Table: outward shift of the neighbours and maximum shift of a host atom for point defects in crystals that contain selenium

For this entry we calculated the outward shift of the neighbours and maximum shift of a host atom of 7 point defects in crystals that contain selenium, using PET-OMat-S+D3(BJ) as implemented in UPET.

| crystal | crystal structure | defect | mean outward shift of neighbours (Å) | max. shift of a host atom (Å) |
|---|---|---|---|---|
| Cd5Se2S3 | R3m | Se vacancy (site 1 of 2), cell of 29 atoms | −0.37 | 0.56 |
| PtSnSeS3 | P3m1 | S vacancy (site 2 of 3), cell of 23 atoms | 0.00 | 0.77 |
| MgCd4Se5 | R3m | Mg-on-Cd antisite (site 3 of 4), cell of 30 atoms | −0.07 | 0.08 |
| WMoSe4 | Pmma | Se vacancy (next to 1 Mo and 2 W), cell of 23 atoms | −0.05 | 0.05 |
| Cd2TeSe | P3m1 | Cd-on-Te antisite, +1.5% biaxial strain in the (0001) plane, cell of 36 atoms | 0.12 | 0.13 |
| Sb4Te5Se | Cm | Te vacancy (site 4 of 5), cell of 29 atoms | −0.13 | 0.34 |
| ZrHfSe4 | P-3m1 | Hf vacancy, +1.5% biaxial strain in the (0001) plane, cell of 23 atoms | 0.00 | 0.83 |

Knowing the maximum shift of a host atom of a crystal here does not tell you much about its outward shift of the neighbours. Of all the entries, the Cd-on-Te antisite in Cd2TeSe has the largest outward shift of the neighbours, at 0.12 Å, and the Se vacancy in Cd5Se2S3 has the smallest, at −0.37 Å.